Computed formation energy, volume per atom and net spin moment per atom of crystals that contain rhodium

Here are formation energy, volume per atom and net spin moment per atom for 17 crystals that contain rhodium. The calculations used PBE+U and were carried out in VASP 6.6.1. The mean atomic mass follows directly from the formula of each crystal.

```
crystal      structure  formation energy (eV/atom)  mean atomic mass (u)  volume per atom (Å³)  net moment per atom (μB)
EuInRh            Pnma                       -0.50                123.23                  23.7                     2.355
EuRhP            P2_13                       -1.06                 95.28                  21.0                     2.334
EuRhBC            P4_1                       -0.12                 69.42                  15.8                     1.725
Gd3Zn8Rh3         Immm                       -0.46                 93.11                  18.2                     1.563
Eu2Rh5Si4         Fmmm                       -0.86                 84.62                  17.9                     1.289
EuAu2RhSi2        Cmmm                       -0.49                117.50                  18.8                     1.185
Eu2Rh9B6        P6/mmm                       -0.52                 76.17                  14.0                     0.796
Eu2Y2Rh9Ge5       R-3m                       -0.79                 98.39                  17.7                     0.774
MnRh3O6           Cmmm                       -1.37                 45.97                  11.3                     0.450
FeAgRhF6        P4_2nm                       -1.94                 42.29                  14.1                     0.444
MnAgRhO4          Imma                       -1.29                 47.10                  12.4                     0.430
Sr2MnRhO6        P-3m1                       -2.24                 42.91                  12.5                     0.400
Mg2NiRhO5           Cc                       -1.94                 32.25                  11.1                     0.333
CoRh3O6           Amm2                       -1.20                 46.37                  11.2                     0.259
VCd3RhO6           P-1                       -1.53                 53.37                  13.2                     0.182
GdRh4Ge4Sn2      I-42m                       -0.57                 99.71                  19.2                     0.000
GdIn2Rh4Ge4      I-42m                       -0.58                 99.00                  19.1                     0.000
```

A higher mean atomic mass tends to go with a higher formation energy. GdIn2Rh4Ge4 and EuRhBC run against this tendency. The mean atomic mass of GdIn2Rh4Ge4 is higher, at 99.00 u against 69.42 u. Yet its formation energy is lower, at -0.58 eV/atom against -0.12 eV/atom. The formation energy ranges from -2.24 eV/atom for Sr2MnRhO6 to -0.12 eV/atom for EuRhBC. These calculations do not show whether each crystal can be made. Some of them exist only on paper.